### Films with (110) faces that contain nitrogen: electron affinity and band gap

The table lists electron affinity and band gap for 8 films with (110) faces that contain nitrogen. All values were calculated with PBE in ABINIT 10.8.3.

```
crystal         crystal structure                    film  electron affinity (eV)  band gap (eV)
NaLiSi4N6(110)                  –  9 Å, Na at the surface                    1.20            3.1
LiSi2N3(110)                    –  9 Å, Li at the surface                    1.93            3.6
LiCuSi4N6(110)                  –  9 Å, Cu at the surface                    2.73            2.5
LiAgSi4N6(110)                  –  9 Å, Ag at the surface                    2.78            1.9
LiPN2(110)                  I-42d                   4.8 Å                    2.84            2.9
AlN(110)              zinc blende                  10.9 Å                    3.05            2.5
BN(110)               zinc blende                   6.4 Å                    4.29            2.2
InN(110)              zinc blende                   8.9 Å                    4.76            0.4
```

The electron affinity ranges from 1.20 eV for NaLiSi4N6(110) to 4.76 eV for InN(110). A tendency is seen: as the band gap rises, the electron affinity mostly falls. Compare AlN(110) (band gap 2.5 eV, electron affinity 3.05 eV) with LiAgSi4N6(110) (band gap 1.9 eV, electron affinity 2.78 eV). AlN(110) has the larger band gap, yet the larger electron affinity.